Using UPET with PET-OMAD-S, we calculated the Debye temperature and bulk modulus for 15 crystals that contain aluminium. The table shows what came out.

```json
[
  {"crystal": "TaAlRu2", "structure": "P4/mmm", "elastic Debye temperature (K)": 444.12, "bulk modulus (GPa)": 232.51},
  {"crystal": "AlGaSbP", "structure": "I-4m2", "elastic Debye temperature (K)": 320.09, "bulk modulus (GPa)": 63.02},
  {"crystal": "Sc6AlGa3N10", "structure": "Amm2", "elastic Debye temperature (K)": 821.62, "bulk modulus (GPa)": 211.19},
  {"crystal": "Al2BAs2P", "structure": "Imm2", "elastic Debye temperature (K)": 464.22, "bulk modulus (GPa)": 87.78},
  {"crystal": "YScAl2N4", "structure": "P2/m", "elastic Debye temperature (K)": 743.77, "bulk modulus (GPa)": 197.20},
  {"crystal": "MgAlSi", "structure": "P4/nmm", "elastic Debye temperature (K)": 358.74, "bulk modulus (GPa)": 60.48},
  {"crystal": "ZnAlInSe4", "structure": "I-4", "elastic Debye temperature (K)": 234.13, "bulk modulus (GPa)": 36.08},
  {"crystal": "Zn2AlAgSe4", "structure": "I-42m", "elastic Debye temperature (K)": 249.79, "bulk modulus (GPa)": 61.47},
  {"crystal": "YAlIn2N4", "structure": "Pm", "elastic Debye temperature (K)": 399.17, "bulk modulus (GPa)": 137.00},
  {"crystal": "AlGa3In2N6", "structure": "Cm", "elastic Debye temperature (K)": 519.53, "bulk modulus (GPa)": 162.80},
  {"crystal": "Al3CuAg", "structure": "Cm", "elastic Debye temperature (K)": 333.12, "bulk modulus (GPa)": 99.33},
  {"crystal": "Al5Ga2As6P", "structure": "Cm", "elastic Debye temperature (K)": 358.53, "bulk modulus (GPa)": 68.27},
  {"crystal": "AlIn5AsP5", "structure": "P1", "elastic Debye temperature (K)": 291.71, "bulk modulus (GPa)": 64.77},
  {"crystal": "AlGa2As2P", "structure": "Imm2", "elastic Debye temperature (K)": 350.12, "bulk modulus (GPa)": 69.89},
  {"crystal": "AlAgSiTe3Se", "structure": "P1", "elastic Debye temperature (K)": 205.22, "bulk modulus (GPa)": 32.50}
]
```

The bulk modulus and the Debye temperature mostly rise together here. The tendency does not hold everywhere. Compare Al3CuAg and MgAlSi: the bulk modulus is 99.33 GPa for Al3CuAg and 60.48 GPa for MgAlSi, while the Debye temperature is 333.12 K for Al3CuAg and 358.74 K for MgAlSi, so the Debye temperature of Al3CuAg is lower. Likewise, TaAlRu2 has a higher bulk modulus than YScAl2N4 (232.51 GPa and 197.20 GPa, respectively), while its Debye temperature is lower (444.12 K against 743.77 K). Averaged over the 4 crystals that contain nitrogen, the Debye temperature is 621.02 K. For the rest it is 328.16 K. The Debye temperature spans from 205.22 K for AlAgSiTe3Se to 821.62 K for Sc6AlGa3N10.